The table lists the substitution energy, distance to the site's neighbours and change in volume per atom of 10 point defects in crystals that contain cadmium, as calculated with PET-MAD-S 1.6 in UPET.

| crystal | crystal structure | defect | substitution energy (eV) | mean distance to neighbours (Å) | change in volume (%) |
|---|---|---|---|---|---|
| CdSn2Te2Se | P3m1 | As-doped, cell of 24 atoms | 1.02 | 2.8992 | -1.84 |
| Zn2CdSb2P4 | P-42m | Cu-doped, cell of 36 atoms | 0.76 | 2.5541 | -1.79 |
| ZnCdSeS | P3m1 | I-doped, cell of 36 atoms | 0.72 | 2.9156 | 3.09 |
| ZnCdTeSe | Cm | Ga-doped, cell of 24 atoms | 0.68 | 2.6150 | 0.93 |
| Zn3CdTe2SeS | Cm | Br-doped, cell of 32 atoms | 0.50 | 2.8318 | 2.38 |
| Cd | hcp | Ga-doped, cell of 36 atoms | 0.43 | 3.1473 | -0.61 |
| CdPbS2 | R-3m | In-doped, cell of 28 atoms | 0.17 | 2.7301 | -1.40 |
| Sc3Ta3Cd2 | P-4m2 | Nb-doped, cell of 32 atoms | -0.06 | 3.0009 | 0.06 |
| HgCdTe2 | P3m1 | Ga-doped, cell of 36 atoms | -0.47 | 2.6833 | -0.77 |
| MgCdHgS3 | P3m1 | Ga-doped, cell of 24 atoms | -1.04 | 2.3263 | -2.21 |

Knowing the change in volume per atom of a crystal in this table gives no clear indication of its substitution energy. For the 4 crystals that contain selenium, the substitution energy averages 0.73 eV. The other crystals average -0.03 eV. Of all crystals listed, As-doped CdSn2Te2Se has the highest substitution energy (1.02 eV), while Ga-doped MgCdHgS3 has the lowest (-1.04 eV).